**Results for point defects in crystals that contain sulfur: change in volume per atom and distance to the site's neighbours**

This table holds calculated change in volume per atom and distance to the site's neighbours for 10 point defects in crystals that contain sulfur. The calculations were done in VASP 6.6.1 at the PBEsol level.

```json
[
  {"crystal": "In2CS", "crystal structure": "P3m1", "defect": "5.56% Ti, +1% biaxial strain in the (0001) plane", "change in volume (%)": -0.441, "mean distance to neighbours (Å)": 2.0807},
  {"crystal": "TlPbPS4", "crystal structure": "Pnma", "defect": "Si-doped, cell of 28 atoms", "change in volume (%)": -0.235, "mean distance to neighbours (Å)": 2.1301},
  {"crystal": "Ag3SbS3", "crystal structure": "R3c", "defect": "Si-doped, cell of 28 atoms", "change in volume (%)": -3.019, "mean distance to neighbours (Å)": 2.2317},
  {"crystal": "Cd3Hg3SeS5", "crystal structure": "P3m1", "defect": "Al-doped, cell of 36 atoms", "change in volume (%)": -0.781, "mean distance to neighbours (Å)": 2.3026},
  {"crystal": "ZnS", "crystal structure": "P6_3mc", "defect": "5.56% Ga", "change in volume (%)": 1.340, "mean distance to neighbours (Å)": 2.4408},
  {"crystal": "Zn6TeSeS4", "crystal structure": "P3m1", "defect": "Sb-doped, cell of 48 atoms", "change in volume (%)": -0.495, "mean distance to neighbours (Å)": 2.5317},
  {"crystal": "AlCuTeS", "crystal structure": "I2_12_12_1", "defect": "Cd-doped, cell of 32 atoms", "change in volume (%)": 1.184, "mean distance to neighbours (Å)": 2.6357},
  {"crystal": "ScTlS2", "crystal structure": "P6_3/mmc", "defect": "As-doped, cell of 32 atoms", "change in volume (%)": 0.303, "mean distance to neighbours (Å)": 2.7225},
  {"crystal": "Pb4SeS3", "crystal structure": "R-3m", "defect": "As-doped, cell of 32 atoms", "change in volume (%)": -0.940, "mean distance to neighbours (Å)": 2.9495},
  {"crystal": "LaS", "crystal structure": "rock salt", "defect": "3.7% Se", "change in volume (%)": 0.367, "mean distance to neighbours (Å)": 2.9702}
]
```

We see no clear connection between the distance to the site's neighbours and the change in volume per atom of these crystals. Of the crystals in the table, LaS with 3.7% Se has the largest distance to the site's neighbours (2.9702 Å) and In2CS with 5.56% Ti the smallest (2.0807 Å).